Computed formation energy, shear modulus, elastic constant C44 and Poisson's ratio of crystals of four elements

For 21 crystals of four elements, I calculated the formation energy, shear modulus, elastic constant C44 and Poisson's ratio with PBEsol in VASP, and the results are in the table below.

| crystal | structure | formation energy (eV/atom) | shear modulus (GPa) | C44 (GPa) | Poisson's ratio |
|---|---|---|---|---|---|
| NbVCO | P3m1 | -1.2201 | 130 | 84.22 | 0.291 |
| Ti4AlSiN2 | P-6m2 | -1.3470 | 121 | 147.03 | 0.223 |
| Mg4SiGeO8 | F-43m | -2.6618 | 109 | 121.15 | 0.243 |
| Sr2HfFeO6 | Fm-3m | -2.7800 | 108 | 92.47 | 0.258 |
| NaTi2BiO6 | P4/mmm | -2.4914 | 89 | 80.89 | 0.297 |
| HfPdRuSi2 | I-4m2 | -0.7542 | 88 | 73.86 | 0.309 |
| BaCaNb2O6 | Fm-3m | -2.9315 | 85 | 61.56 | 0.306 |
| TaRhWMo | F-43m | -0.0361 | 83 | 116.71 | 0.363 |
| TiNiRuSi2 | I-4m2 | -0.6220 | 75 | 61.27 | 0.326 |
| Al2Ga3InP6 | P3m1 | -0.4070 | 45 | 36.22 | 0.267 |
| ScInCdO4 | R3m | -2.1351 | 36 | 25.86 | 0.386 |
| In2BAsP2 | I-4m2 | 0.0984 | 32 | 38.01 | 0.322 |
| AlGaIn2As4 | P3m1 | -0.2501 | 31 | 25.22 | 0.286 |
| GePbSeS | R3m | -0.3746 | 24 | 19.80 | 0.297 |
| In3SbPN | P3m1 | 0.1409 | 22 | 18.21 | 0.342 |
| Mg2HgSe2S | I-4m2 | -0.9221 | 15 | 22.80 | 0.366 |
| MgCd3TeSe3 | P3m1 | -0.6267 | 14 | 11.56 | 0.368 |
| K2GaAgF6 | Fm-3m | -2.4176 | 13 | 7.27 | 0.395 |
| BeCd2Te2Se | P3m1 | -0.2970 | 12 | 14.19 | 0.379 |
| ScGaAg2S4 | I-42m | -0.7931 | 11 | 14.19 | 0.426 |
| Na3CaLuSe4 | P-43m | -1.1954 | 10 | 9.72 | 0.375 |

There is a tendency for a higher elastic constant C44 to come with a higher shear modulus. TaRhWMo and NaTi2BiO6 go the other way. The elastic constant C44 is 116.71 GPa for TaRhWMo and 80.89 GPa for NaTi2BiO6, so higher for TaRhWMo, but the shear modulus of TaRhWMo is lower, 83 GPa against 89 GPa. Likewise, Mg4SiGeO8 has a higher elastic constant C44 than NbVCO, 121.15 GPa against 84.22 GPa, but a lower shear modulus, 109 GPa against 130 GPa. A mean shear modulus of 98 GPa holds for the 4 crystals that contain silicon, compared with 45 GPa for the others.